# Computed mean nearest-neighbour distance, minimum optical phonon frequency, density and formation energy for crystals of space group P-6m2

Here we look at 9 crystals of space group P-6m2. For each one, the mean nearest-neighbour distance, minimum optical phonon frequency, density and formation energy were computed with PBE, using GPAW, and the results are collected in the table.

| crystal | mean nearest-neighbour distance (Å) | min. optical phonon at Γ (cm⁻¹) | density (g/cm³) | formation energy (eV/atom) |
|---|---|---|---|---|
| Na4NCl | 2.596 | -132 | 1.79 | -0.237 |
| BaScGeH | 2.553 | -77 | 4.61 | -0.546 |
| Ba2ScAsC | 2.819 | 12 | 4.44 | -0.066 |
| Cs3Br2Cl | 3.629 | 27 | 3.41 | -1.901 |
| BaAlGe | 2.900 | 46 | 4.54 | -0.471 |
| SiGe3 | 2.444 | 50 | 4.45 | 0.025 |
| NaCuHg | 2.853 | 64 | 7.35 | 0.039 |
| Co3Pd | 2.501 | 85 | 9.61 | 0.075 |
| MgSc2C2 | 2.200 | 102 | 2.92 | 0.097 |

Scanning the minimum optical phonon frequency column, you will find the largest value for MgSc2C2, at 102 cm⁻¹, and the smallest for Na4NCl, at -132 cm⁻¹. Sort the rows by formation energy and the minimum optical phonon frequency mostly climbs along with it, so a higher formation energy usually means a higher minimum optical phonon frequency. Na4NCl and Cs3Br2Cl run against this tendency. Na4NCl has the higher formation energy of the two (-0.237 eV/atom and -1.901 eV/atom), while its minimum optical phonon frequency is lower (-132 cm⁻¹ and 27 cm⁻¹).

When you read this table, keep in mind that any phonon frequency listed as negative is really an imaginary frequency. If one appears, the structure is not stable in the form given here.